## Formation energy and volume per atom of crystals of three elements from calculation

We calculated the formation energy and volume per atom of 8 crystals of three elements with SG4 as implemented in VASP, and the table that follows reports the values obtained.

| crystal | structure | formation energy (eV/atom) | volume per atom (Å³) |
|---|---|---|---|
| BaAsF | Cmcm | -2.31 | 23.122 |
| Ti4CN2 | I4/mmm | -1.40 | 10.767 |
| Al6AsN5 | P31m | -1.07 | 11.856 |
| Al2AsN | Cm | -0.69 | 15.309 |
| V2GeC | P6_3/mmc | -0.61 | 11.530 |
| AlAgSe2 | P-4m2 | -0.49 | 23.983 |
| ZnSnTe2 | P-3m1 | -0.22 | 26.230 |
| CdPbP2 | I-42d | 0.17 | 26.399 |

- Crystals with a larger volume per atom tend to have a higher formation energy as well, although the trend is not strict.
- Not all crystals follow the trend, as BaAsF and V2GeC show. The volume per atom is larger for BaAsF (23.122 Å³ versus 11.530 Å³), but the formation energy of BaAsF, -2.31 eV/atom, is lower than that of V2GeC, -0.61 eV/atom.
- The volume per atom of CdPbP2, 26.399 Å³, is the largest in the set, whereas that of Ti4CN2, 10.767 Å³, is the smallest.